For 13 crystals with the spinel structure I ran r2SCAN calculations in VASP 6.6.1. The table shows the resulting lattice parameters a. The mean atomic mass isn't a calculated result. It follows directly from the formula.

```
crystal,a (Å),mean atomic mass (u)
Al2CuO4,8.07,26
MgAl2O4,8.08,20
MnNi2O4,8.23,34
Mg2GeO4,8.24,26
V2AlO4,8.29,28
MgGa2O4,8.35,33
Ga2CoO4,8.35,37
Fe2CoO4,8.44,34
MgIn2O4,8.95,45
Co2NiS4,9.29,44
Co2CuS4,9.43,44
Co2NiSe4,9.82,70
Al2CdSe4,10.86,69
```

In general, the mean atomic mass and the lattice parameter a go up together here. Where the mean atomic mass is higher, the lattice parameter a tends to be larger too. I'd point to MnNi2O4 and V2AlO4 as one exception. The mean atomic mass is 34 u for MnNi2O4 and 28 u for V2AlO4, while the lattice parameter a is 8.23 Å for MnNi2O4 and 8.29 Å for V2AlO4, so the lattice parameter a of MnNi2O4 is smaller despite its higher mean atomic mass. Taking only the 9 crystals that contain oxygen, the average lattice parameter a is 8.33 Å. The remaining crystals average 9.85 Å.